The table below lists the bulk modulus and density of states near the Fermi level of 16 crystals that contain silicon, all calculated with LDA in SIESTA 5.4.2.

| crystal | structure | bulk modulus (GPa) | DOS within 0.2 eV of the Fermi level (states/eV per atom) |
|---|---|---|---|
| SiPbBiSb | R3m | 45 | 0.3 |
| SiSn | P-3m1 | 58 | 0.3 |
| Li2CdSi | Heusler | 59 | 0.3 |
| SiSn | P3m1 | 64 | 0.2 |
| CaSiGe | R3m | 64 | 0.2 |
| SiGe | R-3m | 81 | 0.4 |
| HfTaSi2 | P4/mmm | 156 | 0.5 |
| TaNbSi2 | P4/mmm | 172 | 0.6 |
| IrSi2 | fluorite | 193 | 0.3 |
| Pd2Si | antifluorite | 196 | 0.6 |
| CoSi2 | fluorite | 198 | 0.3 |
| NbNiSi | half-Heusler | 209 | 0.9 |
| TaSiC2 | R3m | 219 | 0.4 |
| TaNiSi | half-Heusler | 220 | 0.7 |
| MoSiC2 | P-4m2 | 223 | 0.7 |
| MnSi | CsCl type | 252 | 0.9 |

In this set, no crystal has a bulk modulus above that of MnSi (252 GPa), and none has one below that of SiPbBiSb (45 GPa). On the whole, a higher density of states near the Fermi level goes with a higher bulk modulus in this table. A case that runs against it is HfTaSi2, whose density of states near the Fermi level of 0.5 states/eV per atom exceeds the 0.3 states/eV per atom of CoSi2, while its bulk modulus of 156 GPa is lower than the value for CoSi2, 198 GPa. Another exception is found when we compare SiPbBiSb with SiSn (P3m1). The density of states near the Fermi level of SiPbBiSb is higher, 0.3 states/eV per atom against 0.2 states/eV per atom, but its bulk modulus is lower: 45 GPa for SiPbBiSb and 64 GPa for SiSn (P3m1).